### Calculated effective electron mass, mean nearest-neighbour distance and minimum direct gap for crystals of space group Cm

We calculated the effective electron mass, mean nearest-neighbour distance and minimum direct gap of 10 crystals of space group Cm with r2SCAN, using VASP, and collected the results in the table below.

```
crystal,electron mass (mₑ),mean nearest-neighbour distance (Å),minimum direct gap (eV)
Cd5HgTe6,0.1,2.84,0.83
Cd4Te3Se,0.1,2.75,0.92
Zn5HgTe6,0.1,2.66,1.30
Al3Ga3Sb2As4,0.1,2.49,1.05
Al2In3As3P2,0.1,2.45,1.35
Ga5SbAs3P,0.1,2.44,0.77
Al2InBP4,0.4,2.21,0.75
Sc3InO6,0.7,2.05,4.30
Ga3AlN4,0.2,1.92,2.90
Al4Ga3InN8,0.2,1.91,2.57
```

Among these crystals, the mean nearest-neighbour distance was largest for Cd5HgTe6, with 2.84 Å, and smallest for Al4Ga3InN8, with 1.91 Å. In general, a larger mean nearest-neighbour distance went together with a smaller effective electron mass, although not in every case. Against this tendency, the mean nearest-neighbour distance of Sc3InO6 (2.05 Å) exceeded that of Al4Ga3InN8 (1.91 Å), while the effective electron mass of Sc3InO6, at 0.7 mₑ, was larger than that of Al4Ga3InN8, at 0.2 mₑ.